# Films that contain tantalum, calculated work function, mean nearest-neighbour distance, surface energy and density of states near the Fermi level

Listed: work function, mean nearest-neighbour distance, surface energy and density of states near the Fermi level of 13 films that contain tantalum. All values were calculated with PBEsol in GPAW 26.7.0.

```
crystal         crystal structure    film  work function (eV)  mean nearest-neighbour distance (Å)  surface energy (J/m²)  DOS within 0.2 eV of the Fermi level (states/eV per atom)
TaC(10-10)                 P6_3mc  14.7 Å                4.80                                2.044                   2.27                                                        0.4
TiTa2VC4(010)                C2/m   7.7 Å                3.99                                2.068                   3.67                                                        0.4
TaNbC2(11-20)               P-6m2   9.1 Å                3.99                                2.152                   2.78                                                        0.6
TaNbP2(010)                  Pmm2   8.3 Å                4.80                                2.460                   3.10                                                        0.6
TaSiAs(100)                P4/nmm   3.5 Å                4.85                                2.468                   1.77                                                        0.5
Ta2AsP(010)                  Imm2   5.1 Å                4.60                                2.509                   2.91                                                        0.9
TiTaSi2(010)                P-6m2   8.7 Å                3.62                                2.567                   2.13                                                        0.7
Ta3Si5Ge(001)                  C2  19.8 Å                4.29                                2.573                   2.61                                                        0.5
TaMnGe4(100)                 C2/m  12.4 Å                4.59                                2.596                   1.19                                                        0.5
Ta3Si2Ge4(001)               C222  20.0 Å                4.41                                2.611                   2.00                                                        0.6
TaRu3(111)             Cu3Au type   6.7 Å                4.85                                2.652                   2.70                                                        1.2
TaW(100)                     Cmmm   9.6 Å                4.11                                2.695                   3.81                                                        1.2
TaMo(010)                    Cmmm   6.9 Å                4.84                                2.721                   2.89                                                        1.0
```

- The mean nearest-neighbour distance of TaMo(010), 2.721 Å, is the largest mean nearest-neighbour distance in the table. At the other end stands TaC(10-10) with 2.044 Å.
- A larger mean nearest-neighbour distance tends to go with a higher density of states near the Fermi level, though not in every case.
- An exception is Ta3Si5Ge(001): its mean nearest-neighbour distance is larger than that of TaNbC2(11-20) (2.573 Å against 2.152 Å), yet its density of states near the Fermi level is lower (0.5 states/eV per atom against 0.6 states/eV per atom).